## Crystals of space group P-3m1 compared by minimum direct gaps

For 10 crystals of space group P-3m1, the minimum direct gaps were computed at the LDA level with GPAW. The table gives the results. The crystal structures had been relaxed with PBE before these calculations. Unlike the other columns, the mean atomic mass comes from the formula and not from the calculations.

```
crystal	mean atomic mass (u)	minimum direct gap (eV)
Cs4BiSbCl12	72	0.55
Lu2Ge2O5	64	0.96
Cs4TaBiCl12	75	1.39
SnSiO4	35	1.56
Ce2ZrO6	52	1.73
K3Ta2NbO9	48	1.97
LaGa2BiO6	58	2.43
TiSiO4	23	3.07
ZrSiO4	31	3.81
HfSiO4	45	3.81
```

The mean atomic mass and the minimum direct gap tend to move in opposite directions. Where the mean atomic mass is higher, the minimum direct gap is mostly smaller. An exception appears between LaGa2BiO6 (mean atomic mass 58 u, minimum direct gap 2.43 eV) and SnSiO4 (mean atomic mass 35 u, minimum direct gap 1.56 eV). The mean atomic mass is higher for LaGa2BiO6, but its minimum direct gap is larger. Among the 4 crystals that contain silicon, the minimum direct gap averages 3.06 eV. Outside this group the average is 1.50 eV.